# Calculated density, longitudinal speed of sound and Young's modulus of crystals that contain aluminium

Calculated values (PET-OMAD-S, UPET 0.3.1) of the density, longitudinal speed of sound and Young's modulus are tabulated for 14 crystals that contain aluminium. The mean atomic mass requires no calculation beyond the formula.

\begin{tabular}{lrrrr}
\hline
crystal & density (g/cm³) & longitudinal speed of sound (km/s) & Young's modulus (GPa) & mean atomic mass (u) \\
\hline
AlN (wurtzite) & 3.252 & 10.4 & 292 & 20.5 \\
Al6PN5 (P31m) & 3.099 & 9.7 & 234 & 21.9 \\
TiAl3 (Cu3Au type) & 3.474 & 7.1 & 147 & 32.2 \\
Al2GaIn2N5 (I-4m2) & 5.618 & 6.9 & 198 & 42.3 \\
AlGa2P3 (P3m1) & 3.547 & 6.2 & 112 & 43.2 \\
Al3Rh (P-6m2) & 5.021 & 5.5 & 108 & 46.0 \\
AlGa2In2N5 (C222\_1) & 6.084 & 6.5 & 194 & 46.6 \\
AlBSbP (R3m) & 4.119 & 6.2 & 131 & 47.6 \\
Al3Cu4 (C2/m) & 6.205 & 5.4 & 126 & 47.9 \\
Al2GaAs2N (I-4m2) & 4.499 & 5.8 & 117 & 47.9 \\
Al4Co3Ru (Im-3m) & 6.799 & 7.1 & 298 & 48.2 \\
Al8Sb7As (Fmm2) & 4.198 & 4.7 & 75 & 71.4 \\
Al2In2SbAs3 (R3m) & 4.828 & 4.3 & 71 & 78.8 \\
AlGaIn2Sb2As2 (Cm) & 5.253 & 4.0 & 65 & 90.0 \\
\hline
\end{tabular}

- Young's modulus: maximum for Al4Co3Ru (298 GPa), minimum for AlGaIn2Sb2As2 (65 GPa).
- Where the Young's modulus is higher, the longitudinal speed of sound is mostly higher too.
- An exception is Al3Cu4: its Young's modulus is higher than that of AlGa2P3 (126 GPa against 112 GPa), yet its longitudinal speed of sound is lower (5.4 km/s against 6.2 km/s).
- A mean Young's modulus of 82 GPa is found for the 4 crystals that contain arsenic, against 184 GPa for the rest.